# Maximum atomic spin moment and formation energy computed for crystals of four elements

This table holds maximum atomic spin moment and formation energy for 9 crystals of four elements, each obtained from PBEsol calculations run in VASP 6.6.1.

```
crystal       structure  max. spin moment of an atom (μB)  formation energy (eV/atom)
Cd3CuSn2O8           Pm                             0.549                       -1.27
Na4VSiF12          R-3m                             0.951                       -2.92
TiNiBi2S6            R3                             1.052                       -0.56
In2Co3Pd3Sb2       Pmm2                             1.107                       -0.12
Na4IrRuO6            C2                             1.498                       -1.33
FePdSnPb3            C2                             2.414                        0.01
FeNiCu5Pt          Amm2                             2.833                        0.01
Mn2Ni4HgSi         R-3m                             3.320                       -0.17
ZrMn2Ru4Mo         R-3m                             3.353                       -0.04
```

The maximum atomic spin moment is largest for ZrMn2Ru4Mo at 3.353 μB and smallest for Cd3CuSn2O8 at 0.549 μB. Where the maximum atomic spin moment is larger, the formation energy is usually higher too. The trend breaks for Na4IrRuO6 and TiNiBi2S6. Although the maximum atomic spin moment of Na4IrRuO6 is larger, at 1.498 μB against 1.052 μB, its formation energy of -1.33 eV/atom is lower than the -0.56 eV/atom of TiNiBi2S6.

These results say nothing about whether each crystal can be made. Some exist only on paper so far.